**Calculated lattice parameter c and Fermi velocity for crystals of the CdI2 type**

The table below holds calculated values of lattice parameter c and Fermi velocity for 12 crystals of the CdI2 type. All of them come from r2SCAN runs in GPAW 26.7.0.

| crystal | c (Å) | mean Fermi velocity (×10⁵ m/s) |
|---|---|---|
| GaIn2 | 7.914 | 13.906 |
| Mg2Pb | 7.451 | 11.224 |
| Al2Pb | 7.422 | 12.659 |
| GaSi2 | 7.289 | 13.210 |
| AgAu2 | 7.239 | 13.694 |
| Ga2Pb | 6.263 | 12.973 |
| Al2Cu | 6.213 | 9.803 |
| CoNi2 | 6.088 | 3.669 |
| Co2Ni | 6.079 | 3.562 |
| Ga2Cu | 6.002 | 11.486 |
| CaSi2 | 4.941 | 6.509 |
| W2C | 4.638 | 7.157 |

The lattice parameter c peaks at 7.914 Å for GaIn2 and bottoms out at 4.638 Å for W2C. In most pairs of crystals, the one with the higher Fermi velocity also has the larger lattice parameter c. Compare AgAu2 with Mg2Pb: AgAu2 has the higher Fermi velocity (13.694 ×10⁵ m/s versus 11.224 ×10⁵ m/s) but the smaller lattice parameter c (7.239 Å versus 7.451 Å).